The values below were calculated, not measured. They cover volume per atom and formation energy for 11 crystals that contain phosphorus and were obtained with AM05 in SIESTA.

| crystal | volume per atom (Å³) | formation energy (eV/atom) |
|---|---|---|
| LiYCu2P2 (P-3m1) | 14.4 | -0.8414 |
| Li2LaYCu4P4 (P-3m1) | 15.0 | -0.8342 |
| TaP4 (P4/mmm) | 16.3 | -0.2752 |
| Mg3Ag2P2S (P4/mmm) | 17.9 | -0.4867 |
| Ga5AsP4 (I-4m2) | 21.0 | -0.3830 |
| AlGa3As3P (Cm) | 22.5 | -0.3761 |
| Ga3SbP2 (P3m1) | 23.3 | -0.2404 |
| Al3SbP2 (P3m1) | 23.5 | -0.3140 |
| AlGa2InSbP3 (Pm) | 24.0 | -0.2428 |
| GaIn4As4P (I-4m2) | 27.1 | -0.2415 |
| Rb2Au6P2IBr (P3m1) | 30.4 | -0.2092 |

At the top of the range in volume per atom stood Rb2Au6P2IBr with 30.4 Å³, and at the bottom LiYCu2P2 with 14.4 Å³. On the whole, a higher formation energy went with a larger volume per atom in this table. Against this tendency, TaP4 had a higher formation energy than Ga5AsP4 (-0.2752 eV/atom and -0.3830 eV/atom) but a smaller volume per atom (16.3 Å³ and 21.0 Å³).

Some of the crystals considered exist only on paper, and calculations of this kind do not show which of them can be made.